### On the density of states near the Fermi level and distance to the site's neighbours of point defects in crystals that contain molybdenum

Calculations with rev-vdW-DF2 in VASP gave the density of states near the Fermi level and distance to the site's neighbours listed here for 6 point defects in crystals that contain molybdenum.

| crystal | crystal structure | defect | DOS within 0.4 eV of the Fermi level (states/eV per atom) | mean distance to neighbours (Å) |
|---|---|---|---|---|
| TiMoS4 | P-6m2 | Hf-doped, cell of 24 atoms | 0.265 | 2.49 |
| MoPI | P6_3mc | Se-doped, cell of 24 atoms | 0.267 | 2.56 |
| TaMoTe2Se2 | P3m1 | Br-doped, cell of 24 atoms | 0.295 | 2.70 |
| VMoTe4 | P-6m2 | 6.25% Sb | 0.504 | 2.76 |
| Mo2Te3Se | Pm | 8.33% Bi | 0.408 | 2.86 |
| NbWMo2Se8 | P-6m2 | Bi-doped, cell of 36 atoms | 0.388 | 2.89 |

Where the distance to the site's neighbours was larger, the density of states near the Fermi level was usually higher too. One exception was Bi-doped NbWMo2Se8: its distance to the site's neighbours was larger than that of VMoTe4 with 6.25% Sb (2.89 Å against 2.76 Å), yet its density of states near the Fermi level was lower (0.388 states/eV per atom against 0.504 states/eV per atom). The mean distance to the site's neighbours was 2.82 Å for the 3 crystals that contain selenium, against 2.60 Å for the rest. At the top of the range in distance to the site's neighbours stood Bi-doped NbWMo2Se8 with 2.89 Å, and at the bottom Hf-doped TiMoS4 with 2.49 Å.